### Crystals of space group P3m1 that contain sulfur: density, mean nearest-neighbour distance and density of states near the Fermi level

The table below lists density, mean nearest-neighbour distance and density of states near the Fermi level for 9 crystals of space group P3m1 that contain sulfur, calculated with rev-vdW-DF2 in VASP. Unlike the other columns, the mean atomic mass was not calculated but derived from the formula.

| crystal | density (g/cm³) | mean nearest-neighbour distance (Å) | mean atomic mass (u) | DOS within 0.2 eV of the Fermi level (states/eV per atom) |
|---|---|---|---|---|
| Ti2TeSeS2 | 4.6 | 2.51 | 61.07 | 0.503 |
| HfWSe3S | 8.0 | 2.57 | 105.22 | 0.225 |
| WSbS3 | 6.0 | 2.44 | 80.36 | 0.559 |
| Ag2SnPbS5 | 6.2 | 2.65 | 77.99 | 0.596 |
| MoSnSe2S2 | 5.6 | 2.56 | 72.79 | 0.275 |
| WSnTe2S2 | 7.3 | 2.84 | 103.64 | 0.566 |
| NbMoTe2SeS | 6.8 | 2.60 | 92.51 | 0.618 |
| MoSnS4 | 4.6 | 2.50 | 57.15 | 0.228 |
| Ge3Se5S | 5.3 | 2.56 | 71.65 | 0.262 |

As a tendency, the crystals whose density is higher also show a higher mean atomic mass. Against the tendency, Ag2SnPbS5 shows a higher density than WSbS3 (6.2 g/cm³ against 6.0 g/cm³) together with a lower mean atomic mass (77.99 u against 80.36 u). The relation used throughout is that density is the mean atomic mass, in u, divided by the volume per atom, in Å³, times 1.6605 for a result in g/cm³.